# Calculated volume per atom and density of crystals of space group R3m

Below are 17 crystals of space group R3m. Their volume per atom and density were calculated with PET-MAD-S 1.6. The program was UPET 0.3.1. Note the difference between the columns. The mean atomic mass follows from the formula, not from the calculations.

\begin{tabular}{lrrr}
\hline
crystal & volume per atom (Å³) & density (g/cm³) & mean atomic mass (u) \\
\hline
SrZrPI & 27.3 & 5.1 & 84.18 \\
Al3In2P5 & 22.5 & 3.4 & 46.55 \\
AlInB2As4 & 19.3 & 5.0 & 57.89 \\
In4Au3P7 & 23.5 & 6.4 & 90.50 \\
BaHfSiCl & 26.6 & 5.9 & 94.84 \\
Mg2ZnCd4Se7 & 27.2 & 4.9 & 79.74 \\
GeC & 11.9 & 5.9 & 42.32 \\
HgPbS2 & 30.5 & 6.4 & 117.98 \\
CdSiAs2 & 25.0 & 4.8 & 72.58 \\
Cd5Te4Se & 33.9 & 5.6 & 115.14 \\
ScAlO3 & 10.4 & 3.8 & 23.99 \\
MgGeBiP & 26.5 & 5.3 & 84.22 \\
In5As2P2N & 24.5 & 5.4 & 79.99 \\
Cd5Te2SeS2 & 29.8 & 5.4 & 96.03 \\
ZrSi4GeN8 & 9.5 & 4.9 & 27.73 \\
ScInCdO4 & 13.7 & 5.8 & 48.03 \\
Zr4HfCN4 & 12.3 & 8.3 & 61.14 \\
\hline
\end{tabular}

The volume per atom ranges from 9.5 Å³ for ZrSi4GeN8 to 33.9 Å³ for Cd5Te4Se. The mean atomic mass and the volume per atom tend to rise together. There may be exceptions.

An exception is In4Au3P7. Its mean atomic mass of 90.50 u is higher than the 79.74 u of Mg2ZnCd4Se7. Its volume per atom of 23.5 Å³ is smaller than the 27.2 Å³ of Mg2ZnCd4Se7. Take the 3 crystals that contain selenium. Their volumes per atom average 30.3 Å³. The remaining crystals average 20.2 Å³.